In the table, 6 point defects in crystals that contain gallium are listed together with their change in volume per atom, substitution energy and distance to the site's neighbours, obtained from PBE calculations performed in VASP.

```
crystal,crystal structure,defect,change in volume (%),substitution energy (eV),mean distance to neighbours (Å)
Ga2CoO4,spinel,"Al-doped, cell of 28 atoms",-0.28,-3.591,1.840
GaP,R3m,"Cd-doped, +1.6% biaxial strain in the (111) plane, cell of 32 atoms",0.52,1.366,2.536
Ga3SbP2,P3m1,"As-doped, cell of 36 atoms",0.69,0.052,2.514
GaIn3P4,R3m,"Ge-doped, cell of 32 atoms",0.77,1.163,2.499
ScGaCu2O4,P-3m1,"Zn-doped, cell of 32 atoms",0.79,1.527,2.150
Ga2InBP4,P3m1,"Pb-doped, cell of 32 atoms",0.93,1.484,2.597
```

The changes in volume per atom roughly follow the substitution energies, with the larger changes in volume per atom found mostly among the crystals of higher substitution energy. A counterexample is Cd-doped GaP, whose substitution energy (1.366 eV) is higher than that of As-doped Ga3SbP2 (0.052 eV) but whose change in volume per atom (0.52 %) is smaller than the value for As-doped Ga3SbP2 (0.69 %). Of the crystals listed, Pb-doped Ga2InBP4 has the largest change in volume per atom, 0.93 %, and Al-doped Ga2CoO4 has the smallest change in volume per atom, -0.28 %.